This table holds calculated density, formation energy and mean nearest-neighbour distance for 6 crystals of space group Cmme. The method was r2SCAN, and the program was the unnamed code. The column of mean atomic mass needs no calculation. The formula fixes it.

```
crystal,mean atomic mass (u),density (g/cm³),formation energy (eV/atom),mean nearest-neighbour distance (Å)
Al4CuAg,46.56,4.849,-0.020,2.5665
InCuO,64.79,6.050,-0.541,1.9941
InCu3O2,56.24,6.184,-0.483,1.9100
InAg3O2,78.40,7.035,-0.244,2.1094
VMoGe4,72.90,8.194,-0.092,2.6535
InAu3O2,122.95,10.772,-0.130,2.0805
```

Of all entries, VMoGe4 shows the largest mean nearest-neighbour distance, 2.6535 Å. At the other end is InCu3O2, with 1.9100 Å. In most cases, where the mean nearest-neighbour distance is larger, the formation energy is higher. InCuO goes against this. Its mean nearest-neighbour distance is larger than that of InCu3O2 (1.9941 Å against 1.9100 Å). Yet its formation energy is lower (-0.541 eV/atom against -0.483 eV/atom).